Here the net spin moment per atom and density of states near the Fermi level of 8 sheets that contain iron are shown. Each value was calculated in FLEUR, with PBEsol as the method.

```json
[
  {"crystal": "FeICl", "net moment per atom (μB)": 1.328, "DOS within 0.2 eV of the Fermi level (states/eV per atom)": 0.9},
  {"crystal": "FeRhO4", "net moment per atom (μB)": 0.363, "DOS within 0.2 eV of the Fermi level (states/eV per atom)": 0.8},
  {"crystal": "Fe2PCl", "net moment per atom (μB)": 1.066, "DOS within 0.2 eV of the Fermi level (states/eV per atom)": 0.8},
  {"crystal": "FeCl2", "net moment per atom (μB)": 1.333, "DOS within 0.2 eV of the Fermi level (states/eV per atom)": 0.7},
  {"crystal": "FeCoO4", "net moment per atom (μB)": 0.500, "DOS within 0.2 eV of the Fermi level (states/eV per atom)": 0.6},
  {"crystal": "Fe2BiCl", "net moment per atom (μB)": 1.274, "DOS within 0.2 eV of the Fermi level (states/eV per atom)": 0.5},
  {"crystal": "Fe2AsCl", "net moment per atom (μB)": 1.189, "DOS within 0.2 eV of the Fermi level (states/eV per atom)": 0.5},
  {"crystal": "Fe2SbCl", "net moment per atom (μB)": 1.214, "DOS within 0.2 eV of the Fermi level (states/eV per atom)": 0.4}
]
```

Of all crystals in the table, FeCl2 has the largest net spin moment per atom, 1.333 μB, while FeRhO4 has the smallest net spin moment per atom, 0.363 μB. If the net spin moment per atom and the density of states near the Fermi level of the crystals are compared, no clear pattern is found.